The following table summarises density of states near the Fermi level and defect formation energy for 8 germanium vacancies. The values were computed in VASP at the r2SCAN level.

| crystal | crystal structure | defect | DOS within 0.4 eV of the Fermi level (states/eV per atom) | defect formation energy (eV) |
|---|---|---|---|---|
| Si4GeC3 | Amm2 | Ge vacancy, cell of 31 atoms | 0.094 | -0.8 |
| RhGe | P2_13 | Ge vacancy, cell of 31 atoms | 0.489 | 0.8 |
| Si2GeSnC2 | I-4m2 | Ge vacancy, cell of 29 atoms | 0.014 | -0.6 |
| Ta4GeC3 | P-43m | Ge vacancy, cell of 63 atoms | 0.419 | 1.9 |
| Pt2SiGe | Pmc2_1 | Ge vacancy, cell of 31 atoms | 0.236 | 0.6 |
| Ta3Ge | Pm-3n | Ge vacancy, cell of 31 atoms | 0.919 | 3.9 |
| W2Si3Ge | Amm2 | Ge vacancy, cell of 35 atoms | 0.290 | 1.8 |
| Si2GeC | P3m1 | Ge vacancy, cell of 35 atoms | 0.128 | -0.8 |

For the Ge vacancy in Ta3Ge, a density of states near the Fermi level of 0.919 states/eV per atom is obtained, the highest in the table. The lowest, 0.014 states/eV per atom, is obtained for the Ge vacancy in Si2GeSnC2. A general tendency is seen: as the density of states near the Fermi level becomes higher, the defect formation energy mostly becomes higher too.

An exception is seen for the Ge vacancy in Si2GeC and the Ge vacancy in Si2GeSnC2: the Ge vacancy in Si2GeC has the higher density of states near the Fermi level of the two (0.128 states/eV per atom against 0.014 states/eV per atom), yet its defect formation energy is lower (-0.8 eV against -0.6 eV). Averaged over the 5 crystals that contain silicon, the density of states near the Fermi level is 0.152 states/eV per atom. For the remaining crystals the average is 0.609 states/eV per atom. The energies listed are for neutral defects, with the pure elements as the source and sink of atoms.